We report here the band gap, effective hole mass and electron affinity of 6 sheets that contain bismuth. Each value comes from a PBE+D3(BJ) calculation run in GPAW 26.7.0.

| crystal | form | band gap (eV) | hole mass (mₑ) | electron affinity (eV) |
|---|---|---|---|---|
| CaBiS2F | single layer | 0.73 | 0.087 | 4.160 |
| Al2Cu2Bi2S3Cl8 | 2 layers | 1.29 | 0.310 | 4.913 |
| Bi2TeSe2 | 3 layers | 0.63 | 0.529 | 4.795 |
| Bi2Se3 | single layer | 0.93 | 0.686 | 4.977 |
| BiI3 | single layer | 2.56 | 1.602 | 3.893 |
| BiSbI6 | single layer | 2.31 | 1.620 | 3.897 |

- When the crystals are compared pairwise, the one with the larger band gap mostly has the larger effective hole mass too.
- An exception is found in CaBiS2F and Bi2TeSe2. The band gap is 0.73 eV for CaBiS2F and 0.63 eV for Bi2TeSe2, so CaBiS2F has the larger band gap, while its effective hole mass, 0.087 mₑ, is smaller than that of Bi2TeSe2, 0.529 mₑ.
- The largest effective hole mass in the table belongs to BiSbI6, at 1.620 mₑ, and the smallest to CaBiS2F, at 0.087 mₑ.